Formation energy and elastic constant C13 of crystals that contain zinc from calculation

Below are 10 crystals that contain zinc. For each one, UPET calculations at the PET-OMAD-S level give the formation energy and elastic constant C13 shown. Not every crystal here is known to exist. Calculations of this kind do not show which ones can be made.

<table>
<tr><th>crystal</th><th>structure</th><th>formation energy (eV/atom)</th><th>C13 (GPa)</th></tr>
<tr><td>ZnSn2S3</td><td>P-3m1</td><td>-0.468</td><td>53.93</td></tr>
<tr><td>ZnPb3Se2S2</td><td>I4/mmm</td><td>-0.443</td><td>23.18</td></tr>
<tr><td>Cu2ZnSnS4</td><td>I-42m</td><td>-0.490</td><td>65.39</td></tr>
<tr><td>Mg2ZnCd3Se5S</td><td>P3m1</td><td>-0.788</td><td>37.54</td></tr>
<tr><td>ZnBeCd4Te4Se2</td><td>P3m1</td><td>-0.382</td><td>33.12</td></tr>
<tr><td>Zn2HgS3</td><td>P3m1</td><td>-0.586</td><td>46.08</td></tr>
<tr><td>Zn2Cd2TeSe3</td><td>R3m</td><td>-0.539</td><td>35.14</td></tr>
<tr><td>ZnPbSe2</td><td>R-3m</td><td>-0.455</td><td>46.89</td></tr>
<tr><td>Zn6Te5Se</td><td>P-4m2</td><td>-0.439</td><td>40.28</td></tr>
<tr><td>Zn2CdSe3</td><td>P3m1</td><td>-0.617</td><td>37.00</td></tr>
</table>

The elastic constant C13 ranges from 23.18 GPa for ZnPb3Se2S2 up to 65.39 GPa for Cu2ZnSnS4. This set of crystals shows no clear link between elastic constant C13 and formation energy. Compare Mg2ZnCd3Se5S with Zn2CdSe3. Their elastic constants C13 almost match, at 37.54 GPa and 37.00 GPa, while their formation energies differ clearly, at -0.788 eV/atom and -0.617 eV/atom. If you average the elastic constant C13 over the 7 crystals that contain selenium, you get 36.16 GPa. For the remaining crystals you get 55.13 GPa.